### Results for silicon vacancies: outward shift of the neighbours, defect formation energy and maximum shift of a host atom

Using MACE 0.3.16 at the MACE-MPA-0 level, we obtain the outward shift of the neighbours, defect formation energy and maximum shift of a host atom of 14 silicon vacancies, listed in the table.

\begin{tabular}{lrrrrr}
\hline
crystal & crystal structure & defect & mean outward shift of neighbours (Å) & defect formation energy (eV) & max. shift of a host atom (Å) \\
\hline
SiC & P3m1 & Si vacancy (site 1 of 5), cell of 39 atoms & 0.16 & 6.24 & 0.21 \\
TaNiSi & half-Heusler & Si vacancy, cell of 23 atoms & 0.05 & 3.43 & 0.05 \\
Co4NiSi10 & C2/m & Si vacancy (site 3 of 5), cell of 44 atoms & 0.04 & 1.77 & 0.06 \\
NiPt3Si4 & I4mm & Si vacancy (next to 1 Ni and 5 Pt), cell of 31 atoms & 0.02 & 1.05 & 0.17 \\
Co3NiSi4 & R3 & Si vacancy (next to 6 Co, 1 Ni and 6 Si), cell of 31 atoms & -0.02 & 1.46 & 0.12 \\
SiC7 & P-42m & Si vacancy, +0.8\% biaxial strain in the (001) plane, cell of 31 atoms & -0.03 & 5.48 & 0.06 \\
TaW2Si6 & C2/m & Si vacancy (next to 5 Si and 5 W), cell of 26 atoms & -0.03 & 1.92 & 0.12 \\
FeSi & P2\_13 & Si vacancy, cell of 31 atoms & -0.03 & 2.80 & 0.09 \\
Si7Sn & Cm & Si vacancy (site 1 of 7), cell of 31 atoms & -0.24 & 2.56 & 0.48 \\
Si2Ge & Cm & Si vacancy (site 6 of 8), cell of 23 atoms & -0.25 & 2.24 & 0.36 \\
Si & Ia-3 & Si vacancy, cell of 31 atoms & -0.37 & 1.76 & 1.13 \\
Si3Sn2 & R3m & Si vacancy (site 6 of 6), cell of 29 atoms & -0.39 & 0.98 & 0.52 \\
Si2Ge2Sn & Cm & Si vacancy (next to 3 Ge and 1 Si), cell of 29 atoms & -0.58 & 1.21 & 2.16 \\
LuSi2 & P6/mmm & Si vacancy, cell of 35 atoms & -0.81 & -1.26 & 0.81 \\
\hline
\end{tabular}

The Si vacancy in Si2Ge2Sn has the largest maximum shift of a host atom in the table (2.16 Å), and the Si vacancy in TaNiSi has the smallest maximum shift of a host atom (0.05 Å). In most cases a larger outward shift of the neighbours comes with a smaller maximum shift of a host atom. A case that does not fit is the comparison of the Si vacancy in SiC (outward shift of the neighbours 0.16 Å, maximum shift of a host atom 0.21 Å) with the Si vacancy in SiC7 (outward shift of the neighbours -0.03 Å, maximum shift of a host atom 0.06 Å), where the larger outward shift of the neighbours is accompanied by a larger maximum shift of a host atom. The mean maximum shift of a host atom is 1.05 Å among the 3 crystals that contain tin and 0.29 Å among the others. The protocol considers neutral defects only and references their energies to the pure elements for the exchanged atoms.